## Comparing crystals that contain sulfur by mean nearest-neighbour distance, maximum zone-centre phonon frequency without LO shift and bulk modulus

Using UPET and PET-MAD-S 1.6, we calculated the mean nearest-neighbour distance, maximum zone-centre phonon frequency without LO shift and bulk modulus for 9 crystals that contain sulfur, and the table shows the results. The mean atomic mass is simply worked out from the formula, not calculated like the other properties.

```
crystal     structure  mean nearest-neighbour distance (Å)  max. phonon at Γ, no LO shift (cm⁻¹)  bulk modulus (GPa)  mean atomic mass (u)
Mg2ZnSeS2          Cm                                2.402                                352.03                  59                    43
LaSc2S4I       P4/mmm                                2.617                                300.19                  50                    60
Cd2HgSeS2          Cm                                2.567                                278.68                  54                    95
MgInS2I          P2/m                                2.587                                354.18                  34                    66
Cd4TeS3            Cm                                2.583                                283.54                  52                    84
Zn2Be2SeS3       P3m1                                2.205                                623.64                  78                    40
Na2CdAu4S4       Ibam                                2.465                                358.96                  33                    98
LiSbS3            R3c                                2.479                                334.08                  51                    45
Mg2Zn3SeS4      I-4m2                                2.389                                396.05                  65                    45
```

Zn2Be2SeS3 has the highest bulk modulus in the table, at 78 GPa, and Na2CdAu4S4 the lowest, at 33 GPa. There is a clear tendency here for a higher mean atomic mass to come with a lower bulk modulus.

The trend does not hold for Cd2HgSeS2 and LaSc2S4I. With 95 u against 60 u, Cd2HgSeS2 is the one whose mean atomic mass is higher, but its bulk modulus is higher (54 GPa against 50 GPa). On average, the bulk modulus is 67 GPa for the 3 crystals that contain zinc and 46 GPa for the others.